# Calculated shear modulus and Poisson's ratio for a set of elemental crystals

For 12 elemental crystals, the shear modulus and Poisson's ratio given below were computed with MACE 0.3.16 at the MACE-MPA-0 level.

| crystal | structure | shear modulus (GPa) | Poisson's ratio |
|---|---|---|---|
| Sc | P6/mmm | 26 | 0.277 |
| Co | hcp | 93 | 0.300 |
| Ag | hcp | 28 | 0.345 |
| Ir | fcc | 228 | 0.282 |
| Pm | fcc | 22 | 0.228 |
| C | P4_32_12 | 446 | 0.122 |
| Sr | fcc | 8 | 0.268 |
| Zn | hcp | 22 | 0.322 |
| Tc | fcc | 81 | 0.364 |
| Li | fcc | 4 | 0.362 |
| Hf | hcp | 50 | 0.314 |
| Mg | hcp | 19 | 0.289 |

A comparison of the Poisson's ratio with the shear modulus yields no discernible pattern across this set. With Poisson's ratio values of 0.277 and 0.282, Sc and Ir are nearly matched, yet their shear modulus is 26 GPa and 228 GPa, respectively.